### Crystals of space group P3_221: calculated lattice parameter a and density

For 9 crystals of space group P3_221, lattice parameter a and density were computed using SevenNet-l3i5 in SevenNet 0.13.0, and the results are collected below. Mean atomic masses come from the formulas, not from the calculations.

```
crystal   a (Å)  density (g/cm³)  mean atomic mass (u)
TiO2     5.7629             2.19                  26.6
SnO2     5.4315             4.63                  50.2
AlSbO4   5.3000             3.66                  35.5
AlAsO4   5.1324             3.17                  27.7
AlPO4    5.0622             2.45                  20.3
SiO2     5.0282             2.48                  20.0
CdTe     4.6202             6.16                 120.0
AlNO4    4.5803             2.71                  17.5
InNO4    4.4997             4.97                  32.1
```

A higher mean atomic mass tends to come with a higher density in this set. Not every pair fits. TiO2 has 26.6 u for the mean atomic mass and AlNO4 has 17.5 u, but the density of TiO2 (2.19 g/cm³) is lower than that of AlNO4 (2.71 g/cm³). Why TiO2 is less dense than AlNO4 despite heavier atoms: more room per atom. Each atom takes 20.199 Å³ in TiO2 and 10.704 Å³ in AlNO4. With density equal to mean atomic mass over volume per atom, this is the reason. The series AlNO4 2.71 g/cm³, AlPO4 2.45 g/cm³, AlAsO4 3.17 g/cm³, AlSbO4 3.66 g/cm³ follows one element down its group, and the density goes up and down.